# Films with (11-20) faces that contain carbon: mean nearest-neighbour distance and surface energy

This table gives calculated mean nearest-neighbour distance and surface energy of 7 films with (11-20) faces that contain carbon. The calculations were done with PET-OMAD-S in UPET.

```json
[
  {"crystal": "VSiC2(11-20)", "crystal structure": "R3m", "film": "6.2 Å", "mean nearest-neighbour distance (Å)": 1.84, "surface energy (J/m²)": 2.32},
  {"crystal": "ZnAl3C3(11-20)", "crystal structure": "R3m", "film": "8.4 Å", "mean nearest-neighbour distance (Å)": 1.96, "surface energy (J/m²)": 1.87},
  {"crystal": "Si2GeC(11-20)", "crystal structure": "R3m", "film": "5.2 Å", "mean nearest-neighbour distance (Å)": 2.00, "surface energy (J/m²)": 0.89},
  {"crystal": "Si3C(11-20)", "crystal structure": "R3m", "film": "10.0 Å", "mean nearest-neighbour distance (Å)": 2.00, "surface energy (J/m²)": 0.92},
  {"crystal": "SiGe5C2(11-20)", "crystal structure": "P3m1", "film": "5.4 Å", "mean nearest-neighbour distance (Å)": 2.09, "surface energy (J/m²)": 0.79},
  {"crystal": "Al2TeC(11-20)", "crystal structure": "R3m", "film": "7.3 Å", "mean nearest-neighbour distance (Å)": 2.09, "surface energy (J/m²)": 0.55},
  {"crystal": "Ge3C(11-20)", "crystal structure": "P3m1", "film": "7.2 Å", "mean nearest-neighbour distance (Å)": 2.12, "surface energy (J/m²)": 0.63}
]
```

At 2.12 Å, the mean nearest-neighbour distance of Ge3C(11-20) is the largest in the table. At 1.84 Å, that of VSiC2(11-20) is the smallest. A larger mean nearest-neighbour distance tends to come with a lower surface energy. The trend does not always hold. Ge3C(11-20) has a larger mean nearest-neighbour distance than Al2TeC(11-20) (2.12 Å against 2.09 Å), yet its surface energy is higher: 0.63 J/m² compared with 0.55 J/m².